The values in the table were not taken from experiment but calculated with SevenNet-l3i5 in SevenNet 0.13.0: they gave the minimum optical phonon frequency, maximum zone-centre phonon frequency without LO shift and mean nearest-neighbour distance of 8 crystals of space group R3m.

| crystal | min. optical phonon at Γ (cm⁻¹) | max. phonon at Γ, no LO shift (cm⁻¹) | mean nearest-neighbour distance (Å) |
|---|---|---|---|
| NiCu2Ag3Bi2 | -29 | 156.9 | 2.7498 |
| Co3Ag3Sn2 | 45 | 193.7 | 2.6540 |
| MgZn4Te2Se3 | 29 | 269.0 | 2.5506 |
| MgHgS2 | 49 | 301.2 | 2.5051 |
| SiGePbC | 27 | 783.4 | 2.2699 |
| Ti2GaN | 104 | 487.8 | 2.2583 |
| TiMoCN | 96 | 731.2 | 2.1226 |
| Zn3SiO5 | -67 | 997.5 | 1.8258 |

As a rule, though not without exceptions, the crystals with the larger mean nearest-neighbour distance were those with the lower maximum zone-centre phonon frequency without LO shift. This did not hold for SiGePbC and Ti2GaN. Although the mean nearest-neighbour distance was larger for SiGePbC (2.2699 Å) than for Ti2GaN (2.2583 Å), the maximum zone-centre phonon frequency without LO shift of SiGePbC (783.4 cm⁻¹) was higher than that of Ti2GaN (487.8 cm⁻¹). We read each negative entry in the phonon table as an imaginary frequency. Such a frequency meant that the structure, as it was built, was not stable. It should be kept in mind that calculations like these do not show whether all of these crystals can be made. Some exist only on paper.